Table of Debye temperature, estimated Vickers hardness, density and Poisson's ratio for crystals that contain arsenic

Listed here are 11 crystals that contain arsenic with their Debye temperature, estimated Vickers hardness, density and Poisson's ratio. These are calculated values, obtained with PBEsol in VASP, not measurements.

\begin{tabular}{lrrrrr}
\hline
crystal & structure & elastic Debye temperature (K) & estimated Vickers hardness (GPa) & density (g/cm³) & Poisson's ratio \\
\hline
AlIn2Sb2As & P3m1 & 227.37 & 4 & 5.2 & 0.2939 \\
GaIn2Sb2As & I-4m2 & 224.93 & 4 & 5.6 & 0.2819 \\
AlIn3As4 & I-42m & 264.22 & 4 & 5.2 & 0.2879 \\
Al2GaSbAs2 & I-4m2 & 322.47 & 5 & 4.4 & 0.2647 \\
Al4SbAs3 & Pmm2 & 349.20 & 5 & 3.9 & 0.2700 \\
Al3GaInAs5 & Cm & 331.65 & 6 & 4.5 & 0.2695 \\
Al2Ga2SbAs3 & P-4m2 & 324.39 & 6 & 4.6 & 0.2598 \\
Al3Ga2InAs3P3 & Cm & 376.87 & 6 & 4.1 & 0.2658 \\
Al5As2P3 & I-4m2 & 458.55 & 7 & 2.9 & 0.2732 \\
AlB2Sb2As & P3m1 & 420.83 & 9 & 5.2 & 0.2212 \\
B4AsN3 & P-43m & 1226.83 & 36 & 4.3 & 0.1604 \\
\hline
\end{tabular}

The density and the Debye temperature tend to run in opposite directions here. Where the density is higher, the Debye temperature is mostly lower. One exception is AlB2Sb2As. Its density is higher than that of Al2GaSbAs2 (5.2 g/cm³ against 4.4 g/cm³), yet its Debye temperature is higher (420.83 K against 322.47 K). The same departure from the tendency also appears for B4AsN3 and Al4SbAs3: the density of B4AsN3 is higher (4.3 g/cm³ versus 3.9 g/cm³), but its Debye temperature is higher, at 1226.83 K compared with 349.20 K. A mean density of 4.9 g/cm³ is found for the 5 crystals that contain indium, against 4.2 g/cm³ for all other crystals in the table. The highest density in the table belongs to GaIn2Sb2As (5.6 g/cm³). The lowest density belongs to Al5As2P3 (2.9 g/cm³).